Here are 13 indium vacancies. We calculated their maximum shift of a host atom and outward shift of the neighbours with r2SCAN, using the unnamed code.

```
crystal	crystal structure	defect	max. shift of a host atom (Å)	mean outward shift of neighbours (Å)
GaIn3Sb4	I-42m	In vacancy (site 2 of 2), cell of 39 atoms	0.38	-0.4
In4SbAs3	Cm	In vacancy (site 5 of 6), cell of 31 atoms	0.66	-0.4
In6As5P	P3m1	In vacancy (site 1 of 6), cell of 35 atoms	0.37	-0.3
In7As5P2	R3m	In vacancy (site 2 of 7), cell of 41 atoms	0.29	-0.3
In4SbAs2P	P3m1	In vacancy (next to 3 As and 1 Sb), cell of 31 atoms	0.40	-0.3
In3AsP2	P3m1	In vacancy (next to 4 P), cell of 23 atoms	0.20	-0.1
In4SbP3	P3m1	In vacancy (site 3 of 4), cell of 31 atoms	0.18	-0.1
In2Ag3Au3	Pmm2	In vacancy, cell of 31 atoms	0.27	-0.1
YIn3	Cu3Au type	In vacancy, cell of 31 atoms	0.10	0.0
In3Ni2	P-3m1	In vacancy (6-fold site), cell of 29 atoms	0.21	0.1
Sc3InN4	Pmm2	In vacancy, cell of 31 atoms	0.20	0.1
InP	rock salt	In vacancy, cell of 31 atoms	0.15	0.1
YInN2	P4/mmm	In vacancy, cell of 31 atoms	0.21	0.2
```

Put the maximum shift of a host atom next to the outward shift of the neighbours. Mostly, when one goes up, the other goes down. The trend isn't perfect. Compare the In vacancy in YInN2 with the In vacancy in YIn3. Maximum shift of a host atom: 0.21 Å and 0.10 Å. Outward shift of the neighbours: 0.2 Å and 0.0 Å. So the In vacancy in YInN2 has the larger maximum shift of a host atom, but its outward shift of the neighbours is larger.